## Crystals of the Cu3Au type: elastic constant C12, Drude plasma energy and volume per atom

Values of elastic constant C12, Drude plasma energy and volume per atom for 8 crystals of the Cu3Au type follow. They were calculated with r2SCAN in the unnamed plane-wave code.

| crystal | C12 (GPa) | Drude plasma energy (eV) | volume per atom (Å³) |
|---|---|---|---|
| Ag3Au | 104.00 | 8.47 | 17.303 |
| YIn3 | 41.55 | 6.56 | 24.583 |
| TaRh3 | 206.62 | 5.65 | 14.420 |
| Cu3Au | 141.23 | 7.60 | 13.010 |
| Ag3Pt | 122.99 | 7.13 | 16.621 |
| AuSn3 | 64.47 | 8.20 | 24.405 |
| ZnPt3 | 202.57 | 6.59 | 14.779 |
| LiAl3 | 35.89 | 8.79 | 15.997 |

In most cases a crystal with a higher elastic constant C12 has a smaller volume per atom. The trend does not hold for Ag3Au and LiAl3. Ag3Au has the higher elastic constant C12, 104.00 GPa against 35.89 GPa, but its volume per atom is larger, 17.303 Å³ against 15.997 Å³. At 24.583 Å³, the volume per atom of YIn3 is the largest volume per atom in the table. At 13.010 Å³, that of Cu3Au is the smallest volume per atom.